Using VASP 6.6.1 at the LAK level, we have calculated the density and volume per atom of 12 crystals that contain tantalum, and the table below sets them side by side. The column for the mean atomic mass requires no calculation, as it is given by the formula of each crystal.

```
crystal,structure,density (g/cm³),mean atomic mass (u),volume per atom (Å³)
Ta10Si3Ge3,Fmm2,13.2,131.98,16.646
TaGe,I-4m2,11.5,126.79,18.363
TaGe,P2_13,12.3,126.79,17.168
TaNb2Sb,Ama2,10.5,122.13,19.266
TaNbAs4,P2/c,8.5,95.59,18.733
Ta5NbN6,P-6,12.7,90.14,11.765
Zr2HfTaSi4,Pmm2,7.6,81.78,17.879
TaNbN2,P-6m2,11.2,75.47,11.236
TaNbN2,Pmm2,11.2,75.47,11.239
TiTaCN,P4/mmm,10.0,63.71,10.606
ScTaO4,P2_1,7.2,48.32,11.194
TaPO5,C2/c,5.5,41.70,12.595
```

The volume per atom ranges from 10.606 Å³ for TiTaCN up to 19.266 Å³ for TaNb2Sb. We can see a general tendency here: where the volume per atom is larger, the mean atomic mass is mostly higher as well.

The tendency does not hold for TaNbAs4 and Ta10Si3Ge3. With a larger volume per atom (18.733 Å³ against 16.646 Å³), TaNbAs4 still has a lower mean atomic mass (95.59 u against 131.98 u). The crystals TaPO5 and TaNbN2 (P-6m2) also go against the tendency. With 12.595 Å³ against 11.236 Å³, TaPO5 has the larger volume per atom of the two, but its mean atomic mass (41.70 u) is lower than the 75.47 u of TaNbN2 (P-6m2). Splitting the table into the 4 crystals that contain nitrogen and those that do not, we find mean values of the volume per atom of 11.212 Å³ and 16.480 Å³ respectively.